The table below lists the bulk modulus, Young's modulus, longitudinal speed of sound and density of 11 crystals of space group Pm that contain nitrogen, all calculated with PET-OMAD-S in UPET.

\begin{tabular}{lrrrr}
\hline
crystal & bulk modulus (GPa) & Young's modulus (GPa) & longitudinal speed of sound (km/s) & density (g/cm³) \\
\hline
ZnIn2SnN4 & 132.8 & 145.08 & 5.54 & 6.714 \\
GaIn3SbN3 & 65.8 & 71.98 & 4.01 & 6.369 \\
ZnGa2SnN4 & 157.2 & 203.98 & 6.43 & 6.355 \\
AlGaIn2N4 & 157.9 & 193.93 & 6.51 & 6.026 \\
ZnAl2SnN4 & 167.5 & 215.64 & 7.38 & 5.123 \\
BaSr3Br2N2 & 44.1 & 64.48 & 4.00 & 4.891 \\
Al2Ga2SbN3 & 73.9 & 88.59 & 4.97 & 4.829 \\
Al3InN4 & 177.0 & 237.89 & 8.19 & 4.496 \\
YSc2AlN4 & 145.4 & 137.05 & 7.24 & 4.067 \\
GaAl3N4 & 191.5 & 276.23 & 9.18 & 4.011 \\
Al2GaB5N8 & 272.7 & 426.14 & 11.32 & 3.916 \\
\hline
\end{tabular}

The highest density in the table is that of ZnIn2SnN4, at 6.714 g/cm³. At the other end stands Al2GaB5N8, with 3.916 g/cm³. Here the longitudinal speed of sound and the density tend to move in opposite directions.

Not every pair follows this. Although ZnIn2SnN4 has a higher longitudinal speed of sound than BaSr3Br2N2 (5.54 km/s against 4.00 km/s), its density is higher (6.714 g/cm³ against 4.891 g/cm³). In the series ZnAl2SnN4 5.123 g/cm³, ZnGa2SnN4 6.355 g/cm³, ZnIn2SnN4 6.714 g/cm³, only one element changes, and the density increases every time it is replaced by the next heavier one. If we separate the 7 crystals that contain aluminium from the rest, the mean density is 4.638 g/cm³ for the first group and 6.082 g/cm³ for the second.